Maximum atomic spin moment and density of states near the Fermi level of zinc-doped crystals

Below are the maximum atomic spin moment and density of states near the Fermi level for 8 zinc-doped crystals, calculated with r2SCAN as implemented in the unnamed code.

| crystal | crystal structure | defect | max. spin moment of an atom (μB) | DOS within 0.4 eV of the Fermi level (states/eV per atom) |
|---|---|---|---|---|
| AlNi7 | Fm-3m | Zn-doped, cell of 32 atoms | 0.802 | 1.0 |
| FeCoNi | P3m1 | Zn-doped, cell of 27 atoms | 2.898 | 0.9 |
| Fe | fcc | Zn-doped, cell of 27 atoms | 2.936 | 0.8 |
| FeNi3 | Cu3Au type | Zn-doped, cell of 32 atoms | 3.203 | 0.6 |
| AlFeCo2 | Heusler | Zn-doped, cell of 32 atoms | 2.941 | 0.5 |
| MnGaGe | P4/nmm | Zn-doped, cell of 24 atoms | 3.401 | 0.4 |
| Sc5Co4Ni | P4/mmm | Zn-doped, cell of 40 atoms | 1.312 | 0.4 |
| MnAl2FeRh4 | P4/mmm | Zn-doped, cell of 32 atoms | 3.938 | 0.2 |

As a rough rule in this table, the density of states near the Fermi level is lower for crystals whose maximum atomic spin moment is larger, although not every pair follows it. This does not hold for Zn-doped FeNi3 and Zn-doped Sc5Co4Ni: the maximum atomic spin moment of Zn-doped FeNi3 is larger (3.203 μB compared with 1.312 μB), but its density of states near the Fermi level is higher, 0.6 states/eV per atom against 0.4 states/eV per atom.